Density, minimum direct gap and formation energy of crystals that contain arsenic

The table lists density, minimum direct gap and formation energy for 14 crystals that contain arsenic, calculated with r2SCAN in VASP 6.6.1.

```
crystal             density (g/cm³)  minimum direct gap (eV)  formation energy (eV/atom)
Na3AsS4 (I-42m)                2.12                      2.7                     -0.8739
NaSr2AsCl2 (P-6m2)             3.20                      0.5                     -1.8515
Al8As5P3 (P2)                  3.23                      1.8                     -0.6717
Ca2ZnAs2 (I4/mmm)              3.48                      1.2                     -1.0005
Cs4ZnAsP (R3m)                 3.74                      1.4                     -0.5540
YAsO3 (R3m)                    4.05                      4.8                     -2.6395
CsCdAs3O6 (R3)                 4.25                      3.2                     -1.4013
Ga3Sb2As5 (Imm2)               4.96                      1.3                     -0.2117
GaInAsP (Pm)                   4.99                      0.7                     -0.4026
Ga4As3F3 (Cm)                  5.01                      1.3                     -1.3228
Rb3Ag3As2 (R-3m)               5.03                      1.6                     -0.4400
Ga2B3As5 (R3m)                 5.28                      0.6                     -0.0300
Ga2BSbAs2 (I-4m2)              5.47                      0.4                     -0.0084
GaIn2As3 (I-4m2)               5.47                      0.2                     -0.3876
```

- The formation energy ranges from -2.6395 eV/atom for YAsO3 to -0.0084 eV/atom for Ga2BSbAs2.
- Sorting by density roughly sorts by formation energy as well, with higher formation energies mostly among crystals of higher density.
- An exception: YAsO3 has a higher density than Na3AsS4 (4.05 g/cm³ against 2.12 g/cm³), yet its formation energy is lower (-2.6395 eV/atom against -0.8739 eV/atom).
- If the table is split, the 6 crystals that contain gallium come to a mean formation energy of -0.3938 eV/atom, the rest to -1.1790 eV/atom.

Whether each of these crystals can actually be made is not settled by such calculations, and some are purely hypothetical.